Computed density and mean nearest-neighbour distance for crystals of space group Cm

All entries in the table come from LDA calculations in VASP 6.6.1 and give the density and mean nearest-neighbour distance of 13 crystals of space group Cm.

```
crystal       density (g/cm³)  mean nearest-neighbour distance (Å)
GeSnTe2                 6.646                                2.890
Cs2Ge2Br3Cl3            4.253                                2.750
Al2Ga3In3Sb8            5.435                                2.667
Pd8Ge4SnPb3            11.097                                2.559
TaNb5P6                 7.493                                2.507
SiGe6Sn                 5.130                                2.447
Al2Ga3As3P2             4.297                                2.372
YSc3AlN5                4.804                                2.144
BaSrTi2O6               5.788                                2.068
GaIn3N4                 6.951                                2.032
HfSiC2                  8.197                                1.969
Ti2RuWO8                5.974                                1.868
Ti2NbWO8                5.750                                1.863
```

The table shows no clear relation between density and mean nearest-neighbour distance. The 3 crystals that contain aluminium have a mean density of 4.845 g/cm³, the others one of 6.728 g/cm³. Pd8Ge4SnPb3 has the highest density (11.097 g/cm³) and Cs2Ge2Br3Cl3 the lowest density (4.253 g/cm³).